# Summary of formation energy, maximum zone-centre phonon frequency without LO shift and minimum optical phonon frequency across crystals of space group Pm that contain germanium

Below are formation energy, maximum zone-centre phonon frequency without LO shift and minimum optical phonon frequency of 14 crystals of space group Pm that contain germanium. All values come from PET-OMAD-S calculations run in UPET 0.3.1.

<table>
<tr><th>crystal</th><th>formation energy (eV/atom)</th><th>max. phonon at Γ, no LO shift (cm⁻¹)</th><th>min. optical phonon at Γ (cm⁻¹)</th></tr>
<tr><td>Si4GeSnP8</td><td>0.0784</td><td>531.35</td><td>−145.85</td></tr>
<tr><td>Ge6Sn2TeSe7</td><td>−0.2700</td><td>189.34</td><td>51.59</td></tr>
<tr><td>Ti3PtGe4</td><td>−0.5435</td><td>308.52</td><td>73.99</td></tr>
<tr><td>PdPtGe</td><td>−0.4873</td><td>249.17</td><td>58.80</td></tr>
<tr><td>Ge5SnN8</td><td>−0.0964</td><td>900.92</td><td>62.84</td></tr>
<tr><td>Si7GeC8</td><td>−0.1848</td><td>891.65</td><td>153.33</td></tr>
<tr><td>SiGeSn4P8</td><td>0.1970</td><td>527.80</td><td>−143.08</td></tr>
<tr><td>GeSn2N4</td><td>0.1070</td><td>823.41</td><td>−143.15</td></tr>
<tr><td>Ta2W2Si5Ge3</td><td>−0.3202</td><td>356.26</td><td>111.40</td></tr>
<tr><td>ZrTi3Si2Ge2</td><td>−0.8041</td><td>432.19</td><td>130.18</td></tr>
<tr><td>SiGe5P8</td><td>0.1917</td><td>503.78</td><td>−152.49</td></tr>
<tr><td>Ti3NbSi3Ge</td><td>−0.5410</td><td>391.91</td><td>−30.07</td></tr>
<tr><td>Ti3VSi2Ge2</td><td>−0.6552</td><td>454.19</td><td>141.53</td></tr>
<tr><td>GeSn2Pb</td><td>0.1338</td><td>210.80</td><td>12.00</td></tr>
</table>

The formation energy tends to fall as the minimum optical phonon frequency rises, with some exceptions. Not every pair follows this. For Ge5SnN8 the minimum optical phonon frequency is 62.84 cm⁻¹, for Ti3NbSi3Ge it is −30.07 cm⁻¹, yet the formation energy of Ge5SnN8, at −0.0964 eV/atom, is higher than the −0.5410 eV/atom of Ti3NbSi3Ge.

Where the table gives a negative frequency, the mode is imaginary. This form of the structure is thus not stable.